## Calculated density and maximum zone-centre phonon frequency without LO shift for crystals of space group Amm2

This table lists density and maximum zone-centre phonon frequency without LO shift for 14 crystals of space group Amm2, all calculated with MACE-MPA-0 in MACE 0.3.16. The calculations say nothing about whether each of these crystals can be made, and some of them exist only on paper.

```
crystal     density (g/cm³)  max. phonon at Γ, no LO shift (cm⁻¹)
CaZnCd2O4             5.119                                 473.1
Al4P3N                2.506                                 548.4
Ga4P3N                4.350                                 414.8
PdPt3Si4             11.623                                 365.5
ZrTiW2N2             11.126                                 454.1
NaZr2BiO6             5.652                                 762.9
WPbO5                 7.098                                 841.3
W2Si3Ge              10.433                                 388.6
Ta5Mo3N8             12.631                                 575.6
GaInB2N4              5.786                                 894.5
Be3HgO4               5.955                                 928.3
AlGaIn2Sb4            5.140                                 280.0
BaSrCu2O4             5.410                                 556.6
WSnO5                 6.262                                 838.1
```

The range of density runs from 2.506 g/cm³ for Al4P3N up to 12.631 g/cm³ for Ta5Mo3N8. There's no obvious trend connecting maximum zone-centre phonon frequency without LO shift with density in these data.